Results for crystals that contain indium: volume per atom and Debye temperature

For 14 crystals that contain indium, the volume per atom and Debye temperature were computed at the SevenNet-0 level in SevenNet 0.13.0 and are listed here.

\begin{tabular}{lrrr}
\hline
crystal & structure & volume per atom (Å³) & elastic Debye temperature (K) \\
\hline
YSc3InN5 & R3m & 12.4 & 576 \\
Al2Ga9InN12 & Cm & 11.8 & 576 \\
Sc3InO6 & R3 & 12.3 & 546 \\
InFeO3 & R32 & 12.0 & 449 \\
Zn2AlIn3O8 & R-3m & 12.4 & 438 \\
La2AlInO6 & R-3 & 12.8 & 391 \\
GaIn7N8 & Pmm2 & 15.6 & 373 \\
Sc2InBiO6 & Cm & 13.1 & 351 \\
In2Cd3SnO8 & Cm & 14.9 & 269 \\
In6IrSi2O8 & Fm-3m & 15.7 & 244 \\
AlIn3Bi2P2 & P1 & 30.9 & 155 \\
YIn3 & Cu3Au type & 25.2 & 146 \\
In2CuAg4Au & Pmm2 & 18.2 & 137 \\
In2Au & antifluorite & 25.0 & 110 \\
\hline
\end{tabular}

Of the crystals in the table, AlIn3Bi2P2 had the largest volume per atom (30.9 Å³) and Al2Ga9InN12 the smallest volume per atom (11.8 Å³). The Debye temperature and the volume per atom mostly moved in opposite directions: where the Debye temperature was higher, the volume per atom was usually smaller. The trend did not hold for YSc3InN5 and InFeO3: YSc3InN5 had the higher Debye temperature (576 K, against 449 K for InFeO3), but its volume per atom, 12.4 Å³, was larger than that of InFeO3, 12.0 Å³. We split the table into the 7 crystals that contain oxygen and the rest. Their mean volumes per atom were 13.3 Å³ and 19.9 Å³.